### Minimum direct gap, electron affinity and ionisation energy of films that contain oxygen

Each of the 7 films that contain oxygen in the table was calculated with revPBE in VASP 6.6.1, and the table gives the resulting minimum direct gap, electron affinity and ionisation energy. The calculations start from structures that had previously been relaxed with PBEsol.

```json
[
  {"crystal": "LaTaO4(001)", "crystal structure": "P2_1/c", "film": "11.5 Å", "minimum direct gap (eV)": 3.96, "electron affinity (eV)": 1.57, "ionisation energy (eV)": 5.5},
  {"crystal": "YAlO3(100)", "crystal structure": "Pnma", "film": "5.3 Å", "minimum direct gap (eV)": 3.31, "electron affinity (eV)": 2.29, "ionisation energy (eV)": 5.6},
  {"crystal": "CaLi2SiO4(100)", "crystal structure": "I-42m", "film": "12.6 Å", "minimum direct gap (eV)": 4.08, "electron affinity (eV)": 2.65, "ionisation energy (eV)": 6.7},
  {"crystal": "HfSiO4(010)", "crystal structure": "Cmmm", "film": "6.5 Å", "minimum direct gap (eV)": 2.12, "electron affinity (eV)": 5.06, "ionisation energy (eV)": 7.2},
  {"crystal": "GaInO3(0001)", "crystal structure": "R-3", "film": "18.8 Å", "minimum direct gap (eV)": 1.81, "electron affinity (eV)": 4.19, "ionisation energy (eV)": 6.0},
  {"crystal": "TiO2(001)", "crystal structure": "rutile", "film": "5.9 Å", "minimum direct gap (eV)": 2.75, "electron affinity (eV)": 3.93, "ionisation energy (eV)": 6.7},
  {"crystal": "HfSnO4(010)", "crystal structure": "P2_1/m", "film": "6.9 Å", "minimum direct gap (eV)": 2.91, "electron affinity (eV)": 3.76, "ionisation energy (eV)": 6.6}
]
```

- In most pairs of crystals, the one with the larger minimum direct gap has the smaller electron affinity.
- The comparison of CaLi2SiO4(100) with LaTaO4(001) runs against the tendency: the minimum direct gap of CaLi2SiO4(100) is larger (4.08 eV against 3.96 eV), whereas its electron affinity is larger (2.65 eV against 1.57 eV).
- The minimum direct gap ranges from 1.81 eV for GaInO3(0001) to 4.08 eV for CaLi2SiO4(100).